The table lists the distance to the site's neighbours, density of states near the Fermi level and change in volume per atom of 10 point defects in crystals that contain tantalum, calculated with PBEsol in VASP.

```
crystal    crystal structure                      defect  mean distance to neighbours (Å)  DOS within 0.4 eV of the Fermi level (states/eV per atom)  change in volume (%)
TaNb3N4                 Pmm2                     16.7% V                            2.148                                                        0.2                 −2.23
TaSiC2                  P3m1                     11.1% B                            1.767                                                        0.4                 −1.73
TaMoN                 P4/nmm  Nb-doped, cell of 24 atoms                            2.210                                                        0.3                  0.01
TaNb4N5                   Cm                     6.67% O                            2.237                                                        0.1                  0.11
ZrTa5C6                P-3m1                     4.17% B                            2.247                                                        0.3                  0.34
Ta4N5                   I4/m   C-doped, cell of 36 atoms                            2.067                                                        0.2                  0.60
TaNbCN                  P3m1                     11.1% P                            2.344                                                        0.4                  2.49
Ta2WMo                  C2/m                      20% Bi                            2.878                                                        0.7                  2.51
Ta3Nb3CN5               P4mm                       5% Se                            2.527                                                        0.4                  3.53
ZrTa2N3                P-6m2                    16.7% Cl                            2.735                                                        0.6                  8.53
```

Looking at the change in volume per atom column, the largest value belongs to ZrTa2N3 with 16.7% Cl (8.53 %) and the smallest to TaNb3N4 with 16.7% V (−2.23 %). On the whole, the distance to the site's neighbours is larger where the change in volume per atom is larger.

The tendency does not hold for C-doped Ta4N5 and Nb-doped TaMoN: C-doped Ta4N5 has the larger change in volume per atom, 0.60 % against 0.01 %, but a smaller distance to the site's neighbours, 2.067 Å against 2.210 Å. TaNbCN with 11.1% P and Ta2WMo with 20% Bi have nearly the same change in volume per atom (2.49 % and 2.51 %), but clearly different values of distance to the site's neighbours: 2.344 Å and 2.878 Å.